Using the unnamed code with r2SCAN, we computed the band gap, volume per atom and formation energy of 6 crystals of space group R3, and the table reports the results.

\begin{tabular}{lrrr}
\hline
crystal & band gap (eV) & volume per atom (Å³) & formation energy (eV/atom) \\
\hline
ZrHf3Mo2N6 & 0.00 & 11.39 & -1.147 \\
Si11C & 0.53 & 18.12 & 0.096 \\
HfTiAlCuO6 & 1.19 & 10.26 & -2.883 \\
HfTiGaCuO6 & 1.20 & 10.67 & -2.583 \\
HfTiInCuO6 & 1.31 & 11.74 & -2.548 \\
MgGeSn2O6 & 2.37 & 12.28 & -1.793 \\
\hline
\end{tabular}

In general, the volume per atom is larger where the formation energy is higher, with some exceptions. ZrHf3Mo2N6 runs against this trend. Its formation energy is higher than that of HfTiInCuO6 (−1.147 eV/atom against −2.548 eV/atom), yet its volume per atom is smaller (11.39 Å³ against 11.74 Å³). In the series HfTiAlCuO6 10.26 Å³, HfTiGaCuO6 10.67 Å³, HfTiInCuO6 11.74 Å³, only one element changes, moving down a group of the periodic table, and the volume per atom rises at each step. Among these crystals, Si11C has the largest volume per atom, 18.12 Å³, and HfTiAlCuO6 the smallest, 10.26 Å³.